The following table contains 10 crystals of space group Amm2. For each, the minimum optical phonon frequency, longitudinal speed of sound, bulk modulus and Poisson's ratio were computed with CHGNet 0.3.0 in the chgnet package.

| crystal | min. optical phonon at Γ (cm⁻¹) | longitudinal speed of sound (km/s) | bulk modulus (GPa) | Poisson's ratio |
|---|---|---|---|---|
| Mg2CrSO8 | 110.0 | 5.51 | 49 | 0.24 |
| Mg2CrSeO8 | 100.7 | 5.00 | 50 | 0.28 |
| NaHf2FeO6 | 81.0 | 5.62 | 133 | 0.33 |
| Ba2NbFeO6 | 73.2 | 5.59 | 118 | 0.30 |
| LaLu2AlO6 | 72.0 | 5.23 | 146 | 0.34 |
| RuWO5 | 69.3 | 6.09 | 170 | 0.36 |
| LaLu2FeO6 | 65.1 | 5.17 | 152 | 0.36 |
| Si5Ge3 | 48.5 | 4.74 | 64 | 0.44 |
| LiTiWO5 | 46.9 | 4.63 | 81 | 0.35 |
| TaWO5 | 39.0 | 5.58 | 166 | 0.37 |

In general, the minimum optical phonon frequency is lower where the Poisson's ratio is higher, with some exceptions. One departure from the trend concerns RuWO5 and LiTiWO5. With a Poisson's ratio of 0.36, RuWO5 lies above LiTiWO5 at 0.35, but its minimum optical phonon frequency, 69.3 cm⁻¹, is higher than that of LiTiWO5, 46.9 cm⁻¹. At the two ends of the range in minimum optical phonon frequency are TaWO5, with 39.0 cm⁻¹, and Mg2CrSO8, with 110.0 cm⁻¹.